Calculated values of formation energy and minimum direct gap for crystals that contain aluminium

The following table reports calculated formation energy and minimum direct gap for 13 crystals that contain aluminium, obtained with PBEsol in VASP 6.6.1.

```
crystal       structure  formation energy (eV/atom)  minimum direct gap (eV)
Al2GaF9          P4/mmm                       -3.24                      5.8
Y2ScAlO6            R-3                       -3.51                      4.4
La2AlInO6           R-3                       -2.99                      4.3
YbLaAl2O6         P-3m1                       -3.28                      3.7
La3ScAl2O9         Cmmm                       -3.44                      3.2
LaScAl2O6        P4/nbm                       -3.30                      2.9
YAlGaN3            P3m1                       -1.04                      1.8
Al3Ga2AsP4         Imm2                       -0.47                      1.4
Sc2AlIn3N6         P2/m                       -0.74                      1.2
Al5AsP3N           Imm2                       -0.57                      1.2
Al2Ga4As5P         P3m1                       -0.35                      0.7
MgAlGa3CdSe8        R3m                       -0.63                      0.6
AlIn3As3P          P3m1                       -0.24                      0.2
```

For the majority of entries, a crystal whose formation energy is higher than that of another has a smaller minimum direct gap. For Al2GaF9 and La3ScAl2O9 the trend is reversed: Al2GaF9 has the higher formation energy of the two (-3.24 eV/atom against -3.44 eV/atom), while its minimum direct gap is larger (5.8 eV against 3.2 eV). Although the formation energy is almost identical for Al2GaF9 (-3.24 eV/atom) and LaScAl2O6 (-3.30 eV/atom), the minimum direct gap differs markedly, at 5.8 eV and 2.9 eV, respectively.